**Table of density and volume per atom for crystals that contain tantalum**

For 14 crystals that contain tantalum, the density and volume per atom below were calculated with PBE using VASP. The mean atomic mass is not calculated but follows from the formula.

| crystal | structure | density (g/cm³) | mean atomic mass (u) | volume per atom (Å³) |
|---|---|---|---|---|
| Ta5Cu | P-6m2 | 15.14 | 161 | 17.7 |
| Ta4In | I4/mmm | 14.74 | 168 | 18.9 |
| TaV | CsCl type | 12.06 | 116 | 16.0 |
| TaMo3 | Cu3Au type | 11.57 | 117 | 16.8 |
| ScTa2N3 | P-3m1 | 11.35 | 75 | 10.9 |
| NaTa3O3 | Cm | 11.30 | 88 | 12.9 |
| NaTa3O2 | P6/mmm | 11.14 | 100 | 14.8 |
| HfTa | P6_3/mmc | 10.72 | 180 | 27.8 |
| Ta2AlC2N | Cmmm | 9.97 | 71 | 11.8 |
| TaAs | P6_3/mmc | 9.67 | 128 | 22.0 |
| Sm3Ta | P4/mmm | 8.98 | 158 | 29.2 |
| SrTa | P4/mmm | 8.68 | 134 | 25.7 |
| CaTa | CsCl type | 7.40 | 111 | 24.8 |
| TaRuGe3 | P6/mmm | 6.95 | 100 | 23.9 |

The mean atomic mass mostly follows the volume per atom, being higher in crystals whose volume per atom is larger. The tendency fails for CaTa compared with Ta5Cu: volume per atom 24.8 Å³ against 17.7 Å³, yet mean atomic mass 111 u against 161 u, so its mean atomic mass is lower despite its larger volume per atom. The volume per atom ranges from 10.9 Å³ for ScTa2N3 to 29.2 Å³ for Sm3Ta.